Table of crystals of three elements with effective electron mass, volume per atom and band gap

We calculate effective electron mass, volume per atom and band gap for 15 crystals of three elements with MS0, running VASP 6.6.1, and list the results below. The mean atomic mass is not a calculated result. It follows directly from the formula.

| crystal | structure | electron mass (mₑ) | mean atomic mass (u) | volume per atom (Å³) | band gap (eV) |
|---|---|---|---|---|---|
| Mg3Zn2O5 | R-3m | 0.311 | 28 | 9.5 | 3.4 |
| GeSiC2 | P3m1 | 0.393 | 31 | 11.1 | 2.1 |
| MgHfO3 | R-3 | 2.107 | 50 | 11.3 | 5.6 |
| LiScO2 | P6_3/mmc | 0.587 | 21 | 12.5 | 4.4 |
| KTaO3 | cubic perovskite | 0.406 | 54 | 12.8 | 2.4 |
| KNbO3 | R3m | 1.022 | 36 | 13.2 | 3.0 |
| Ti2N2O | Cmc2_1 | 0.955 | 28 | 16.5 | 2.5 |
| TiIrAs | half-Heusler | 0.199 | 105 | 17.0 | 0.8 |
| TiInAu | half-Heusler | 0.675 | 120 | 20.4 | 0.5 |
| HfInAu | half-Heusler | 0.367 | 163 | 21.6 | 0.5 |
| HfTi3Se8 | P1 | 0.919 | 79 | 21.7 | 0.4 |
| Zn2HgS3 | R3m | 0.140 | 71 | 21.7 | 1.1 |
| HfTiSe4 | P2_1 | 0.868 | 90 | 22.2 | 0.5 |
| Hf3TiSe8 | P1 | 0.963 | 101 | 22.8 | 0.6 |
| WMoSe6 | P4/n | 0.950 | 94 | 30.6 | 0.8 |

The volume per atom and the effective electron mass vary here without any clear connection.